# Outward shift of the neighbours and maximum gap near the Fermi level of point defects in crystals that contain oxygen

This file holds outward shift of the neighbours and maximum gap near the Fermi level for 16 point defects in crystals that contain oxygen. The values come from r2SCAN+D4 calculations run in the unnamed code.

```
crystal,crystal structure,defect,mean outward shift of neighbours (Å),max. gap near the Fermi level (eV)
LaAgO2,P6_3/mmc,"O vacancy, cell of 31 atoms",-0.35,1.808
AgCNO,Cmcm,"O vacancy, cell of 31 atoms",-0.03,2.584
ThSiO4,I4_1/amd,"Th vacancy, cell of 35 atoms",0.09,4.363
Na2SO4,Fddd,"Na vacancy, cell of 41 atoms",0.16,6.079
AlGa3O6,R3,"O vacancy (site 1 of 2), cell of 39 atoms",-0.10,3.445
Ba2LaSbO6,R-3,"Sb vacancy, cell of 39 atoms",0.25,4.377
Ba2SiO4,Pnma,"Ba vacancy (20-fold site), cell of 27 atoms",0.11,5.177
MgZnCdO3,P3m1,"Cd vacancy, cell of 23 atoms",0.10,2.055
Mg3ZnO4,Cmmm,"Zn-on-Mg antisite (site 2 of 2), cell of 32 atoms",0.02,4.017
InGaZnO4,Imma,"In-on-Ga antisite, cell of 28 atoms",0.13,2.353
Ba2BiSbCl2O4,Amm2,"O vacancy, cell of 29 atoms",-0.13,2.019
MgZnSiO4,Imma,"O vacancy (next to 1 Mg, 1 Si and 2 Zn), cell of 27 atoms",-0.13,1.799
K2O,antifluorite,"K vacancy, cell of 47 atoms",0.23,2.271
MgZnO2,R-3m,"Zn vacancy, cell of 31 atoms",0.10,3.213
Bi2SeO5,Aem2,"O vacancy (site 4 of 6), cell of 31 atoms",-0.17,2.037
Ag2O,Pn-3m,"Ag vacancy, cell of 23 atoms",-0.32,0.430
```

The Na vacancy in Na2SO4 has the largest maximum gap near the Fermi level in the table, 6.079 eV. The Ag vacancy in Ag2O has the smallest maximum gap near the Fermi level, 0.430 eV. Sorting by maximum gap near the Fermi level roughly sorts by outward shift of the neighbours too. Crystals with a larger maximum gap near the Fermi level mostly have a larger outward shift of the neighbours. One exception is the Th vacancy in ThSiO4. It has a larger maximum gap near the Fermi level than the K vacancy in K2O (4.363 eV against 2.271 eV), but its outward shift of the neighbours is smaller (0.09 Å against 0.23 Å). For the 3 crystals that contain silver, the maximum gap near the Fermi level averages 1.607 eV. For the remaining crystals it averages 3.323 eV.